## Calculated band gap and mean nearest-neighbour distance of crystals of space group Fm-3m

The table below gives the band gap and mean nearest-neighbour distance of 11 crystals of space group Fm-3m, as calculated with PBE+U in SIESTA. No calculation was needed for the mean atomic mass, since it follows from the formula.

```
crystal    mean atomic mass (u)  band gap (eV)  mean nearest-neighbour distance (Å)
ZrZnF6                    33.82            6.5                                2.023
ZrNiF6                    32.99            5.4                                2.027
K2NiF6                    27.88            2.2                                2.050
Ti2SnPbO6                 51.76            1.8                                2.159
Sr2ZrTiO6                 41.03            2.6                                2.171
K2TaSbO6                  47.69            1.7                                2.173
BaTi2SnO6                 44.78            1.9                                2.173
K2TaNbO6                  44.80            1.7                                2.177
Ba2TiSnO6                 53.72            2.3                                2.200
Ba2ZrTiO6                 50.97            2.4                                2.209
Cs2NaFeF6                 45.86            3.8                                2.254
```

A tendency can be seen for the mean nearest-neighbour distance to be larger where the mean atomic mass is higher. This does not hold for Ti2SnPbO6 and K2TaNbO6. The mean atomic mass of Ti2SnPbO6 is higher (51.76 u against 44.80 u), but its mean nearest-neighbour distance is smaller, at 2.159 Å against 2.177 Å. The mean nearest-neighbour distance is largest for Cs2NaFeF6 (2.254 Å) and smallest for ZrZnF6 (2.023 Å).